### Table of maximum atomic spin moment and Fermi velocity for crystals of three elements

We calculate the maximum atomic spin moment and Fermi velocity of 7 crystals of three elements with r2SCAN+rVV10, using VASP, and collect the results in the table below. A relaxation with PBE provides the crystal structures for these calculations. We take the mean atomic mass from the formula, not from the calculations.

```
crystal            max. spin moment of an atom (μB)  mean Fermi velocity (×10⁵ m/s)  mean atomic mass (u)
TaCo2Cu (P4/mmm)                              0.790                            3.65                 90.59
TaNbCo2 (P4/mmm)                              1.672                            4.90                 97.93
AlCoAg2 (Heusler)                             1.740                            2.38                 75.41
Cr2SbP (P-6m2)                                3.154                            4.83                 64.18
EuSnN2 (P3m1)                                 6.276                            1.46                 74.67
EuGeN2 (P3m1)                                 6.310                            1.38                 63.15
EuSiN2 (P3m1)                                 6.482                            1.18                 52.01
```

The Fermi velocity ranges from 1.18 ×10⁵ m/s for EuSiN2 to 4.90 ×10⁵ m/s for TaNbCo2. The table shows a tendency for maximum atomic spin moment to fall where Fermi velocity rises. The tendency does not hold for TaNbCo2 and TaCo2Cu. With 4.90 ×10⁵ m/s against 3.65 ×10⁵ m/s, TaNbCo2 has the higher Fermi velocity, yet its maximum atomic spin moment (1.672 μB) is larger than that of TaCo2Cu (0.790 μB).